**Crystals that contain magnesium compared by maximum zone-centre phonon frequency without LO shift and transverse speed of sound**

Below are 8 crystals that contain magnesium with their maximum zone-centre phonon frequency without LO shift and transverse speed of sound, as calculated using UPET 0.3.1 with PET-OMat-S.

```json
[
  {"crystal": "Mg2VAlO6", "structure": "Cc", "max. phonon at Γ, no LO shift (cm⁻¹)": 903.50, "transverse speed of sound (km/s)": 3.94},
  {"crystal": "Mg2SiGeN4", "structure": "Pc", "max. phonon at Γ, no LO shift (cm⁻¹)": 853.59, "transverse speed of sound (km/s)": 5.01},
  {"crystal": "MgZnW2O8", "structure": "P2", "max. phonon at Γ, no LO shift (cm⁻¹)": 852.90, "transverse speed of sound (km/s)": 2.97},
  {"crystal": "MgCdWGeO6", "structure": "R3", "max. phonon at Γ, no LO shift (cm⁻¹)": 788.79, "transverse speed of sound (km/s)": 2.62},
  {"crystal": "MgCr4Ga", "structure": "P4/nmm", "max. phonon at Γ, no LO shift (cm⁻¹)": 320.81, "transverse speed of sound (km/s)": 3.25},
  {"crystal": "Mg2Cd2Te2SeS", "structure": "Pmm2", "max. phonon at Γ, no LO shift (cm⁻¹)": 290.91, "transverse speed of sound (km/s)": 1.82},
  {"crystal": "MgPb2S3", "structure": "P-3m1", "max. phonon at Γ, no LO shift (cm⁻¹)": 262.08, "transverse speed of sound (km/s)": 2.18},
  {"crystal": "MgCu2GeTe4", "structure": "I-4", "max. phonon at Γ, no LO shift (cm⁻¹)": 254.31, "transverse speed of sound (km/s)": 1.88}
]
```

Where transverse speed of sound is higher, maximum zone-centre phonon frequency without LO shift is usually higher too. Compare Mg2SiGeN4 with Mg2VAlO6. The transverse speed of sound of Mg2SiGeN4 is higher (5.01 km/s against 3.94 km/s), yet its maximum zone-centre phonon frequency without LO shift (853.59 cm⁻¹) is lower than that of Mg2VAlO6 (903.50 cm⁻¹).

The highest maximum zone-centre phonon frequency without LO shift in the table belongs to Mg2VAlO6 (903.50 cm⁻¹), the lowest to MgCu2GeTe4 (254.31 cm⁻¹). For the 3 entries that contain oxygen, the mean maximum zone-centre phonon frequency without LO shift comes to 848.40 cm⁻¹. For the rest it is 396.34 cm⁻¹. Some of these crystals exist only on paper, and calculations like these do not tell which ones can be made.